### A table of elastic constant C44, maximum zone-centre phonon frequency without LO shift and density for crystals of space group Im-3m

We calculated the elastic constant C44, maximum zone-centre phonon frequency without LO shift and density of 6 crystals of space group Im-3m with PET-OMat-S. The calculations used UPET. The table gives the results.

| crystal | C44 (GPa) | max. phonon at Γ, no LO shift (cm⁻¹) | density (g/cm³) |
|---|---|---|---|
| Al3Ni4Pt | 141.5 | 325.79 | 8.55 |
| Hf4Ni7Ge6 | 55.9 | 256.57 | 10.53 |
| Ta3Mo5 | 61.9 | 238.04 | 12.80 |
| Ti4Ni7Ge6 | 57.9 | 279.15 | 7.51 |
| FeAu7 | 48.8 | 151.30 | 17.01 |
| Zr4Ni7Ge6 | 65.7 | 260.65 | 8.05 |

- The elastic constant C44 ranges from 48.8 GPa for FeAu7 to 141.5 GPa for Al3Ni4Pt.
- A trend links the two properties. When the maximum zone-centre phonon frequency without LO shift is higher, the elastic constant C44 is usually higher as well.
- Compare Hf4Ni7Ge6 with Ta3Mo5. The maximum zone-centre phonon frequency without LO shift of Hf4Ni7Ge6 is higher, at 256.57 cm⁻¹ against 238.04 cm⁻¹. But its elastic constant C44 is lower, at 55.9 GPa against 61.9 GPa.
- Along Ti4Ni7Ge6 57.9 GPa, Zr4Ni7Ge6 65.7 GPa, Hf4Ni7Ge6 55.9 GPa, the elastic constant C44 changes direction. The series differs in one element, which moves down its group.